Calculated net spin moments per atom for crystals of four elements

The table lists net spin moments per atom for 9 crystals of four elements, calculated with PW91+U in VASP. The calculations use structures relaxed with PBE. Unlike the other columns, the mean atomic mass comes from the formula alone.

```
crystal      structure  mean atomic mass (u)  net moment per atom (μB)
LaGd3Pt4Bi4      P-43m                 185.6                       1.8
LaGdPt2Bi2       P-4m2                 184.0                       1.2
La3GdPt4Bi4      P-43m                 182.5                       0.6
KGdIr2Se6       P4/mmm                 105.5                       0.7
KGdIr2S6        P4/mmm                  77.3                       0.7
Ba2LaFeO6        Fm-3m                  56.5                       0.3
Sr2LaFeO6          R-3                  46.6                       0.3
Sr2NiTeO6         I4/m                  45.8                       0.2
Ca2LaFeO6          R-3                  37.1                       0.3
```

Of the crystals listed, LaGd3Pt4Bi4 has the largest net spin moment per atom (1.8 μB) and Sr2NiTeO6 the smallest net spin moment per atom (0.2 μB). Where the mean atomic mass is higher, the net spin moment per atom is mostly larger as well. One exception is La3GdPt4Bi4 compared with KGdIr2S6: its mean atomic mass is higher (182.5 u against 77.3 u), but its net spin moment per atom is smaller (0.6 μB against 0.7 μB). For LaGd3Pt4Bi4 and La3GdPt4Bi4, the mean atomic mass is nearly equal (185.6 u, 182.5 u), whereas the net spin moment per atom is clearly not (1.8 μB, 0.6 μB).